### Single layers and their ionisation energy, band gap and electron affinity

The table we put together listed the ionisation energy, band gap and electron affinity of 10 single layers, all calculated with PBE+D3 in CP2K. All the crystal structures had been relaxed beforehand with PBEsol, and those were the structures the calculations used.

<table>
<tr><th>crystal</th><th>ionisation energy (eV)</th><th>band gap (eV)</th><th>electron affinity (eV)</th></tr>
<tr><td>MgCuCl4</td><td>6.888</td><td>0.916</td><td>5.972</td></tr>
<tr><td>In2Se3</td><td>6.248</td><td>0.468</td><td>5.780</td></tr>
<tr><td>Bi2Se3</td><td>6.035</td><td>0.869</td><td>5.166</td></tr>
<tr><td>Sb2Se3</td><td>5.531</td><td>0.554</td><td>4.977</td></tr>
<tr><td>MgHgCl4</td><td>7.719</td><td>2.888</td><td>4.832</td></tr>
<tr><td>GaSe</td><td>5.903</td><td>2.098</td><td>3.806</td></tr>
<tr><td>GaS</td><td>6.374</td><td>2.579</td><td>3.795</td></tr>
<tr><td>MgCdCl4</td><td>8.141</td><td>4.447</td><td>3.694</td></tr>
<tr><td>MgZnCl4</td><td>8.018</td><td>4.963</td><td>3.055</td></tr>
<tr><td>CaMgCl4</td><td>8.534</td><td>5.736</td><td>2.798</td></tr>
</table>

On the whole, band gap and ionisation energy moved together here. Where the band gap was larger, the ionisation energy was mostly higher. One exception was GaSe against In2Se3. GaSe had the larger band gap (2.098 eV against 0.468 eV), yet its ionisation energy was lower, 5.903 eV against 6.248 eV. CaMgCl4 stood out with the highest ionisation energy of the set, 8.534 eV, and Sb2Se3 with the lowest ionisation energy, 5.531 eV. The 5 crystals that contain chlorine had a mean ionisation energy of 7.860 eV, compared with 6.018 eV for the others.